# Calculated mean nearest-neighbour distance, band gap, density of states near the Fermi level and surface energy of films with (11-20) faces

For 14 films with (11-20) faces, the mean nearest-neighbour distance, band gap, density of states near the Fermi level and surface energy were calculated with VASP at the PBE level and are given in the table.

<table>
<tr><th>crystal</th><th>crystal structure</th><th>film</th><th>mean nearest-neighbour distance (Å)</th><th>band gap (eV)</th><th>DOS within 0.2 eV of the Fermi level (states/eV per atom)</th><th>surface energy (J/m²)</th></tr>
<tr><td>Co2NiSiGe(11-20)</td><td>P-6m2</td><td>3.8 Å</td><td>2.297</td><td>0.0</td><td>1.016</td><td>1.499</td></tr>
<tr><td>TaSiC2(11-20)</td><td>R3m</td><td>8.0 Å</td><td>1.913</td><td>0.0</td><td>0.242</td><td>1.818</td></tr>
<tr><td>Ta2Nb2CN3(11-20)</td><td>P3m1</td><td>7.5 Å</td><td>2.138</td><td>0.0</td><td>0.564</td><td>2.829</td></tr>
<tr><td>FeNi(11-20)</td><td>R-3m</td><td>6.3 Å</td><td>2.435</td><td>0.0</td><td>1.077</td><td>2.182</td></tr>
<tr><td>InAuSn(11-20)</td><td>P3m1</td><td>3.7 Å</td><td>2.746</td><td>0.0</td><td>0.643</td><td>0.509</td></tr>
<tr><td>In4CoAu(11-20)</td><td>R-3m</td><td>4.5 Å</td><td>2.657</td><td>0.0</td><td>0.709</td><td>0.675</td></tr>
<tr><td>Lu(11-20)</td><td>hcp</td><td>5.3 Å</td><td>3.288</td><td>0.0</td><td>1.911</td><td>1.118</td></tr>
<tr><td>MoSiC2(11-20)</td><td>R3m</td><td>4.7 Å</td><td>1.881</td><td>0.0</td><td>0.394</td><td>1.799</td></tr>
<tr><td>Li2Zn(11-20)</td><td>R3m</td><td>7.1 Å</td><td>2.667</td><td>0.0</td><td>0.392</td><td>0.480</td></tr>
<tr><td>ZrTe(11-20)</td><td>WC type</td><td>3.8 Å</td><td>2.958</td><td>0.0</td><td>1.419</td><td>0.944</td></tr>
<tr><td>TiAs(11-20)</td><td>P6_3/mmc</td><td>7.3 Å</td><td>2.500</td><td>0.0</td><td>0.845</td><td>1.307</td></tr>
<tr><td>ScNb(11-20)</td><td>WC type</td><td>9.2 Å</td><td>2.778</td><td>0.0</td><td>1.350</td><td>1.273</td></tr>
<tr><td>HfMoN2(11-20)</td><td>P-6m2</td><td>6.0 Å</td><td>2.072</td><td>0.0</td><td>0.875</td><td>1.517</td></tr>
<tr><td>TaNbC2(11-20)</td><td>P-6m2</td><td>5.6 Å</td><td>2.086</td><td>0.0</td><td>0.274</td><td>2.067</td></tr>
</table>

A larger mean nearest-neighbour distance usually goes together with a lower surface energy in this table. One exception is Ta2Nb2CN3(11-20). Its mean nearest-neighbour distance is larger than that of MoSiC2(11-20) (2.138 Å against 1.881 Å), but its surface energy, 2.829 J/m², is higher than that of MoSiC2(11-20), 1.799 J/m². The surface energy ranges from 0.480 J/m² for Li2Zn(11-20) to 2.829 J/m² for Ta2Nb2CN3(11-20).